## Results for crystals of three elements: elastic constant C12, longitudinal speed of sound and Poisson's ratio

Entries: 11 crystals of three elements. Columns: elastic constant C12, longitudinal speed of sound and Poisson's ratio, as calculated with BEEF-vdW in VASP 6.6.1.

| crystal | structure | C12 (GPa) | longitudinal speed of sound (km/s) | Poisson's ratio |
|---|---|---|---|---|
| Sr2PbO4 | I4/mmm | 31.2 | 4.968 | 0.27 |
| Ca3GeO | Pm-3m | 22.9 | 6.063 | 0.16 |
| NaBeBi | P6_3/mmc | 26.2 | 3.247 | 0.23 |
| TaCuRu2 | Heusler | 196.1 | 5.046 | 0.35 |
| InFeCo2 | Heusler | 125.8 | 5.119 | 0.32 |
| Fe2CoGe | F-43m | 158.5 | 5.798 | 0.31 |
| Y2Sc2O | P4/mmm | 33.6 | 5.403 | 0.24 |
| Ca3SiO | Pm-3m | 24.3 | 6.952 | 0.16 |
| Fe2CoPb | F-43m | 107.7 | 3.964 | 0.36 |
| GaFeCo2 | Heusler | 151.5 | 5.895 | 0.30 |
| HfSiS4 | I4_1/amd | 29.3 | 5.706 | 0.28 |

The elastic constant C12 and the Poisson's ratio tend to rise together, with some exceptions. Not every pair follows this. For Fe2CoGe the elastic constant C12 is 158.5 GPa, for Fe2CoPb it is 107.7 GPa, yet the Poisson's ratio of Fe2CoGe, at 0.31, is lower than the 0.36 of Fe2CoPb.